Crystals that contain manganese: Young's modulus, bulk modulus, density and Debye temperature

Calculated Young's modulus, bulk modulus, density and Debye temperature of 10 crystals that contain manganese are given below. Method: PBEsol. Program: unnamed code.

```
crystal     structure  Young's modulus (GPa)  bulk modulus (GPa)  density (g/cm³)  elastic Debye temperature (K)
K2Na4MnCl8     I4/mmm                     27               20.17             2.14                         245.51
MnCd3Te4        P-43m                     36               42.01             5.68                         159.64
Sr2MnPbO6       P-3m1                     77               62.84             6.02                         301.65
MgMnF6          Fm-3m                    104               81.63             2.96                         513.90
La2MnCdO6         R-3                     97              145.71             7.09                         321.16
MnAl2Si      P6_3/mmc                    222              148.96             4.20                         638.16
MnZnNiRh         Pmmm                    192              188.54             9.39                         399.39
Nb5MnGe2        P-4m2                    246              198.23             8.78                         436.30
HfMnIrGe        F-43m                    210              224.86            14.37                         320.41
MnFe3           Fm-3m                    279              240.49             8.61                         530.97
```

In most cases, the higher the density, the higher the bulk modulus. MnCd3Te4 and MgMnF6 depart from this. The density of MnCd3Te4 is higher (5.68 g/cm³ against 2.96 g/cm³), but its bulk modulus is lower (42.01 GPa against 81.63 GPa). The highest density belongs to HfMnIrGe, at 14.37 g/cm³. The lowest belongs to K2Na4MnCl8, at 2.14 g/cm³.